Calculated Fermi velocity, density of states near the Fermi level and volume per atom for elemental crystals

Using SIESTA 5.4.2 with PBE+SOC, we calculated the Fermi velocity, density of states near the Fermi level and volume per atom for 9 elemental crystals. The table shows what came out.

\begin{tabular}{lrrr}
\hline
crystal & mean Fermi velocity (×10⁵ m/s) & DOS within 0.2 eV of the Fermi level (states/eV per atom) & volume per atom (Å³) \\
\hline
Mg (fcc) & 11.6 & 0.462 & 22.9 \\
Cu (fcc) & 11.3 & 0.298 & 11.8 \\
Mo (bcc) & 7.8 & 0.630 & 15.9 \\
Rh (fcc) & 5.6 & 1.404 & 14.1 \\
Mo (fcc) & 5.2 & 1.308 & 16.1 \\
Mo (hcp) & 4.9 & 1.343 & 16.2 \\
Mn (fcc) & 3.9 & 1.470 & 10.8 \\
Pd (fcc) & 2.7 & 2.172 & 15.2 \\
Sc (fcc) & 2.5 & 1.973 & 24.7 \\
\hline
\end{tabular}

The largest volume per atom belongs to Sc (24.7 Å³). The smallest volume per atom belongs to Mn (10.8 Å³). For these crystals, the volume per atom and the Fermi velocity seem to vary independently of each other.